In the table below are the mean nearest-neighbour distance, band gap and density of 8 crystals of space group Fm-3m that contain bismuth. These values were not taken from elsewhere but calculated by us with SCAN in VASP 6.6.1. Unlike the other columns, the mean atomic mass was not calculated but taken from the formula of each crystal.

```
crystal	mean nearest-neighbour distance (Å)	mean atomic mass (u)	band gap (eV)	density (g/cm³)
Ca6SiBiN2	2.616	50.6	0.000	3.722
Li3Bi	2.893	57.4	0.492	5.118
Rb2AgBiCl6	2.883	70.0	1.956	3.806
Cs2AgBiCl6	2.905	79.5	1.984	4.239
K3Bi	3.720	81.6	0.582	3.418
Sr6BiSbN2	2.819	88.4	0.482	5.205
Cs2AgBiBr6	3.038	106.2	1.436	4.901
Rb3Bi	3.885	116.3	0.441	4.280
```

There is a general tendency for the mean nearest-neighbour distance to be larger where the mean atomic mass is higher, even if not every crystal follows it. Against this trend, Sr6BiSbN2 combines a higher mean atomic mass than Li3Bi (88.4 u versus 57.4 u) with a mean nearest-neighbour distance that is smaller (2.819 Å versus 2.893 Å). The largest mean nearest-neighbour distance in the table belongs to Rb3Bi (3.885 Å), and the smallest to Ca6SiBiN2 (2.616 Å).